**Volume per atom and density of elemental crystals**

The volume per atom and density given here for 11 elemental crystals came from PBE+D3 calculations run in CP2K.

```
crystal  structure  volume per atom (Å³)  density (g/cm³)
C          diamond                 5.673            3.516
Zn             hcp                14.631            7.420
Au             bcc                17.421           18.775
Li             bcc                19.105            0.603
Cd            R-3m                23.382            7.984
Ge         diamond                23.741            5.080
In            R-3m                27.146            7.024
Sn             bcc                27.533            7.159
Sn           Pm-3m                29.605            6.658
Te           Pm-3m                32.573            6.505
Te          P3_221                33.428            6.338
```

Knowing the volume per atom of a crystal here gave no clear indication of its density. All densities in this data set follow from the mean atomic mass in u divided by the volume per atom in Å³, times 1.6605 to convert to g/cm³. The density ranged from 0.603 g/cm³ for Li to 18.775 g/cm³ for Au.